Each of the 8 crystals that contain niobium in this table comes with its Fermi velocity, formation energy, density of states near the Fermi level and transverse speed of sound, as calculated with LDA in SIESTA 5.4.2.

```
crystal     structure  mean Fermi velocity (×10⁵ m/s)  formation energy (eV/atom)  DOS within 0.2 eV of the Fermi level (states/eV per atom)  transverse speed of sound (km/s)
Nb3W             P2/m                           4.987                      -0.030                                                      1.016                             1.992
NbNiSi   half-Heusler                           3.176                      -0.441                                                      0.919                             3.479
NbNiPt           Imm2                           4.631                      -0.530                                                      0.674                             2.580
TaNbGe2        P4/mmm                           5.088                      -0.037                                                      0.669                             2.549
TaNbSi2        P4/mmm                           5.536                      -0.180                                                      0.624                             2.861
NbMo        CsCl type                           8.887                      -0.131                                                      0.553                             3.064
NbS            I4_1md                           4.774                      -1.354                                                      0.547                             3.943
NbZn3      Cu3Au type                           5.787                      -0.192                                                      0.322                             3.349
```

NbS has the highest transverse speed of sound in the table, at 3.943 km/s, and Nb3W the lowest, at 1.992 km/s. A higher transverse speed of sound mostly comes with a lower formation energy. Compare NbMo with NbNiPt. NbMo has a higher transverse speed of sound, 3.064 km/s against 2.580 km/s, and still its formation energy, at -0.131 eV/atom, is higher than that of NbNiPt, at -0.530 eV/atom.